Here we look at 21 crystals of space group I4/mmm. Their densities of states near the Fermi level, as listed below, are results of calculations with OFR2, performed in VASP 6.6.1. The crystal structures used here had previously been relaxed with r2SCAN. The mean atomic mass is included for comparison. It is fixed by the formula and is not a computed result.

```json
[
  {"crystal": "Ni4Ir5", "DOS within 0.2 eV of the Fermi level (states/eV per atom)": 1.416, "mean atomic mass (u)": 133},
  {"crystal": "V2Mo", "DOS within 0.2 eV of the Fermi level (states/eV per atom)": 1.226, "mean atomic mass (u)": 66},
  {"crystal": "Ni4Ru5", "DOS within 0.2 eV of the Fermi level (states/eV per atom)": 1.160, "mean atomic mass (u)": 82},
  {"crystal": "Co5Ni4", "DOS within 0.2 eV of the Fermi level (states/eV per atom)": 1.009, "mean atomic mass (u)": 59},
  {"crystal": "Nb2Mo", "DOS within 0.2 eV of the Fermi level (states/eV per atom)": 0.928, "mean atomic mass (u)": 94},
  {"crystal": "V3Cu2", "DOS within 0.2 eV of the Fermi level (states/eV per atom)": 0.734, "mean atomic mass (u)": 56},
  {"crystal": "V2In", "DOS within 0.2 eV of the Fermi level (states/eV per atom)": 0.678, "mean atomic mass (u)": 72},
  {"crystal": "ZrNi2Si2", "DOS within 0.2 eV of the Fermi level (states/eV per atom)": 0.577, "mean atomic mass (u)": 53},
  {"crystal": "Ba2IrO4", "DOS within 0.2 eV of the Fermi level (states/eV per atom)": 0.539, "mean atomic mass (u)": 76},
  {"crystal": "Al3Fe4", "DOS within 0.2 eV of the Fermi level (states/eV per atom)": 0.447, "mean atomic mass (u)": 43},
  {"crystal": "Ti3Cu4", "DOS within 0.2 eV of the Fermi level (states/eV per atom)": 0.426, "mean atomic mass (u)": 57},
  {"crystal": "Ba2MoO4", "DOS within 0.2 eV of the Fermi level (states/eV per atom)": 0.413, "mean atomic mass (u)": 62},
  {"crystal": "Al5Ni4", "DOS within 0.2 eV of the Fermi level (states/eV per atom)": 0.390, "mean atomic mass (u)": 41},
  {"crystal": "ZrRu2Si2", "DOS within 0.2 eV of the Fermi level (states/eV per atom)": 0.379, "mean atomic mass (u)": 70},
  {"crystal": "BaAg2Ge2", "DOS within 0.2 eV of the Fermi level (states/eV per atom)": 0.367, "mean atomic mass (u)": 100},
  {"crystal": "Ba2Fe2H2Se2O", "DOS within 0.2 eV of the Fermi level (states/eV per atom)": 0.337, "mean atomic mass (u)": 62},
  {"crystal": "Ba2Fe2Se2OF2", "DOS within 0.2 eV of the Fermi level (states/eV per atom)": 0.334, "mean atomic mass (u)": 66},
  {"crystal": "Sr2VO4", "DOS within 0.2 eV of the Fermi level (states/eV per atom)": 0.314, "mean atomic mass (u)": 41},
  {"crystal": "Ag5Hg4", "DOS within 0.2 eV of the Fermi level (states/eV per atom)": 0.287, "mean atomic mass (u)": 149},
  {"crystal": "BaMg2Ge2", "DOS within 0.2 eV of the Fermi level (states/eV per atom)": 0.278, "mean atomic mass (u)": 66},
  {"crystal": "BaIr2B2", "DOS within 0.2 eV of the Fermi level (states/eV per atom)": 0.249, "mean atomic mass (u)": 109}
]
```

If we compare mean atomic mass and density of states near the Fermi level, no consistent pattern emerges in this set.